Overview of the calculated density and volume per atom of crystals that contain tin

For 8 crystals that contain tin, the density and volume per atom were calculated with GFN1-xTB using tblite, and the results are given in the table. It should be kept in mind that the mean atomic mass follows from the formula and is not a calculated result.

```
crystal   structure  density (g/cm³)  mean atomic mass (u)  volume per atom (Å³)
Si10SnC          Pm             2.80                    34                  20.3
Si4GeSn         P-1             3.54                    51                  23.7
Si5GeSn2         P1             3.83                    56                  24.4
Si2Ge9Sn         Cm             4.69                    69                  24.4
SiGe5Sn2      I-42m             5.08                    79                  25.7
SiGeSn         Pmm2             4.67                    73                  26.0
SiGeSn2        C2/m             5.16                    85                  27.2
SiSn9           R3m             5.53                   110                  32.9
```

Values of the volume per atom range from 20.3 Å³ for Si10SnC to 32.9 Å³ for SiSn9. Crystals with a higher mean atomic mass tend to have a larger volume per atom as well. One deviation is seen for SiGe5Sn2 compared with SiGeSn: the mean atomic mass is higher for SiGe5Sn2 (79 u) than for SiGeSn (73 u), whereas the volume per atom of SiGe5Sn2 (25.7 Å³) is smaller than that of SiGeSn (26.0 Å³).